The table below lists the distance to the site's neighbours, change in volume per atom and density of states near the Fermi level of 6 point defects in crystals that contain rhenium. All values were calculated with PBE+D3(BJ) in the unnamed code.

| crystal | crystal structure | defect | mean distance to neighbours (Å) | change in volume (%) | DOS within 0.4 eV of the Fermi level (states/eV per atom) |
|---|---|---|---|---|---|
| ReW3S8 | Pmm2 | 12.5% Cl | 2.6913 | 2.4 | 0.19 |
| ReSnS4 | P-6m2 | Se-doped, cell of 24 atoms | 2.5784 | 0.8 | 0.35 |
| ReMoSe2S2 | Cm | P-doped, cell of 24 atoms | 2.4378 | -0.4 | 0.33 |
| TiReMo2S8 | Pmm2 | P-doped, cell of 24 atoms | 2.4349 | -0.6 | 0.47 |
| ReWMo2Se8 | Imm2 | 6.25% P | 2.4278 | -2.1 | 0.22 |
| ReMo3S8 | Pmm2 | V-doped, cell of 24 atoms | 2.3445 | -2.0 | 0.25 |

- I found that a larger distance to the site's neighbours usually went together with a larger change in volume per atom.
- This did not hold for ReWMo2Se8 with 6.25% P and V-doped ReMo3S8. The distance to the site's neighbours of ReWMo2Se8 with 6.25% P was larger, 2.4278 Å against 2.3445 Å, yet its change in volume per atom was smaller, -2.1 % against -2.0 %.
- The largest change in volume per atom in the table was found for ReW3S8 with 12.5% Cl, at 2.4 %, while the smallest change in volume per atom was that of ReWMo2Se8 with 6.25% P, at -2.1 %.